**A look at density and mean nearest-neighbour distance in crystals of space group Pmn2_1**

None of the values below were measured. The density and mean nearest-neighbour distance of these 8 crystals of space group Pmn2_1 were calculated with PET-OMAD-S in UPET. No calculation was needed for the mean atomic mass, which the formula determines.

```
crystal  density (g/cm³)  mean atomic mass (u)  mean nearest-neighbour distance (Å)
HfTaCN             13.86                    96                               2.2225
HfNbB2             10.22                    73                               2.1513
ZrWO5               5.89                    51                               1.8947
InPd2Sb             9.85                   112                               2.6736
ZnBeSe2             4.96                    58                               2.2696
NbWC               12.35                    96                               2.1271
SiGe2Pb             6.12                    95                               2.4733
RuTeSe              8.38                   103                               2.5127
```

InPd2Sb tops the list for mean nearest-neighbour distance with 2.6736 Å, while ZrWO5 comes last with 1.8947 Å. As a rule, mean nearest-neighbour distance and mean atomic mass rise together in this table. Not every pair fits. With a mean nearest-neighbour distance of 2.2696 Å, ZnBeSe2 is ahead of NbWC at 2.1271 Å, but its mean atomic mass of 58 u is lower than the 96 u of NbWC.